8 tellurium interstitials in crystals that contain tellurium. Columns: defect formation energy and maximum shift of a host atom. Values calculated with rev-vdW-DF2, run in VASP.

```json
[
  {"crystal": "TaWTe4", "crystal structure": "P-6m2", "defect": "Te interstitial, cell of 25 atoms", "defect formation energy (eV)": 2.6, "max. shift of a host atom (Å)": 0.4},
  {"crystal": "MoTeSe", "crystal structure": "P-3m1", "defect": "Te interstitial, cell of 25 atoms", "defect formation energy (eV)": 3.5, "max. shift of a host atom (Å)": 2.5},
  {"crystal": "WTe2", "crystal structure": "P6_3/mmc", "defect": "Te interstitial, cell of 25 atoms", "defect formation energy (eV)": 4.3, "max. shift of a host atom (Å)": 0.4},
  {"crystal": "GeSb2Te2Se2", "crystal structure": "R3m", "defect": "Te interstitial, cell of 29 atoms", "defect formation energy (eV)": 2.1, "max. shift of a host atom (Å)": 1.3},
  {"crystal": "WMoTe4", "crystal structure": "P-6m2", "defect": "Te interstitial, −1.5% biaxial strain in the (0001) plane, cell of 25 atoms", "defect formation energy (eV)": 4.2, "max. shift of a host atom (Å)": 0.4},
  {"crystal": "WMo3Te6Se2", "crystal structure": "Pmm2", "defect": "Te interstitial, cell of 25 atoms", "defect formation energy (eV)": 3.4, "max. shift of a host atom (Å)": 2.8},
  {"crystal": "PtTeSe", "crystal structure": "P-3m1", "defect": "Te interstitial, cell of 25 atoms", "defect formation energy (eV)": 3.0, "max. shift of a host atom (Å)": 1.8},
  {"crystal": "Ge2Sb2Te5", "crystal structure": "P-3m1", "defect": "Te interstitial, cell of 37 atoms", "defect formation energy (eV)": 2.2, "max. shift of a host atom (Å)": 1.1}
]
```

Checked defect formation energy against maximum shift of a host atom: no clear connection in these data. The 4 crystals that contain tungsten average 3.6 eV in defect formation energy. The others average 2.7 eV. Range of defect formation energy: from 2.1 eV for the Te interstitial in GeSb2Te2Se2 to 4.3 eV for the Te interstitial in WTe2. Energies are for neutral defects, with atoms taken from or returned to the pure elements.